**Calculated work function and mean nearest-neighbour distance of films with (001) faces**

This table holds work function and mean nearest-neighbour distance for 12 films with (001) faces. The calculations used PBE as implemented in CP2K 2026.2.

```
crystal	crystal structure	film	work function (eV)	mean nearest-neighbour distance (Å)
LaBi(001)	–	10 Å, La at the surface	3.70	3.2763
Al2Cd(001)	–	8 Å, Al at the surface	4.49	3.0611
Ba3Sr2Si5(001)	–	10 Å, Sr at the surface	2.99	2.8700
PtSn4(001)	Ccce	13.1 Å	4.20	2.7491
ZrNi(001)	Cmcm	6.0 Å	3.93	2.5846
Al2Ni(001)	Immm	16.0 Å	3.98	2.5582
Zr3Ta2Si10(001)	–	9 Å, Ta at the surface	4.62	2.5341
TiSi2(001)	–	7 Å, Si at the surface	4.56	2.4689
PtSi(001)	Pnma	8.9 Å	4.81	2.4174
AlNi4Ge3(001)	–	12 Å, Al at the surface	3.79	2.3519
CoNiSi(001)	Pnma	10.5 Å	4.54	2.2967
TiN(001)	rock salt	12.6 Å	2.99	2.0782
```

- In mean nearest-neighbour distance, TiN(001) sits at the bottom with 2.0782 Å. LaBi(001) sits at the top with 3.2763 Å.
- Knowing the work function of a crystal here does not tell much about its mean nearest-neighbour distance.
- Al2Cd(001) and CoNiSi(001) have nearly the same work function (4.49 eV and 4.54 eV). Their mean nearest-neighbour distance differs clearly: 3.0611 Å against 2.2967 Å.